**Properties of point defects in crystals that contain phosphorus: change in volume per atom, substitution energy and distance to the site's neighbours**

The table below gives the change in volume per atom, substitution energy and distance to the site's neighbours of 14 point defects in crystals that contain phosphorus, all calculated with MACE-MPA-0+D3(BJ) in MACE.

```
crystal,crystal structure,defect,change in volume (%),substitution energy (eV),mean distance to neighbours (Å)
Al7As6P,Imm2,"Cd-doped, cell of 28 atoms",2.31,1.336,2.598
CdGeP2,I-42d,"Sn-doped, cell of 32 atoms",1.66,0.053,2.511
As5P,Aem2,"Te-doped, cell of 36 atoms",1.44,0.070,2.705
CuP2,P2_1/c,"Zn-doped, cell of 24 atoms",1.35,-0.042,2.420
Ga4As3P,P3m1,"Sn-doped, cell of 32 atoms",1.02,0.743,2.566
Al2In2AsP3,Pm,"Te-doped, cell of 32 atoms",0.97,0.301,2.757
Al3AsPN,P3m1,"Si-doped, cell of 24 atoms",0.30,2.473,2.381
Al2AsP,P3m1,"Zn-doped, cell of 36 atoms",0.25,1.114,2.435
Al5InP6,Cm,"Ga-doped, cell of 24 atoms",0.08,0.386,2.374
Al3As2P,I-4m2,"Ga-doped, cell of 30 atoms",0.02,0.218,2.458
In3AgP2Se2,P-4m2,"Cd-doped, cell of 32 atoms",-0.38,0.410,2.567
MgGeP2,Pna2_1,"Si-doped, cell of 32 atoms",-0.68,-0.542,2.244
Ga4SbAsP2,P3m1,"Se-doped, cell of 32 atoms",-1.18,-0.935,2.560
AlPO4,C222_1,"Si-doped, cell of 24 atoms",-3.95,1.653,1.634
```

The values give no sign of a systematic link between the substitution energy and the distance to the site's neighbours. Crystals that contain aluminium, 7 in number, show a mean substitution energy of 1.069 eV, compared with -0.035 eV for the rest. The substitution energy ranges from -0.935 eV for Se-doped Ga4SbAsP2 to 2.473 eV for Si-doped Al3AsPN. Only neutral defects are treated, and the energies refer to atoms exchanged with the pure elements.